**Calculated mean nearest-neighbour distance and formation energy of crystals of space group P3m1**

We calculated the mean nearest-neighbour distance and formation energy of 14 crystals of space group P3m1 with rVV10, using VASP. The values are collected below.

```
crystal     mean nearest-neighbour distance (Å)  formation energy (eV/atom)
Al2PN                                    2.0443                     -0.7623
W2TeS3                                   2.5053                     -0.6009
GaIn3Se3S                                2.6256                     -0.5113
ReMoSe3S                                 2.5288                     -0.3877
WSnSeS3                                  2.5595                     -0.3682
NbReTeSe3                                2.6344                     -0.2995
GeSnSe2S2                                2.6200                     -0.2477
Ga3GeBiTe7                               2.9261                     -0.1381
Si5GeC4                                  1.9571                      0.0000
TaNbSi                                   2.5726                      0.0232
Al2InP3                                  2.5657                      0.1203
WSnTe4                                   2.9056                      0.1619
ZrSi3Ge2C2                               2.1372                      0.1657
GeSn5C4                                  2.2750                      0.7630
```

GeSn5C4 has the highest formation energy, at 0.7630 eV/atom. Al2PN has the lowest, at -0.7623 eV/atom. Knowing the mean nearest-neighbour distance of a crystal in this table says little about its formation energy. Averaged over the 3 crystals that contain carbon, the formation energy is 0.3096 eV/atom. For the rest it is -0.2737 eV/atom.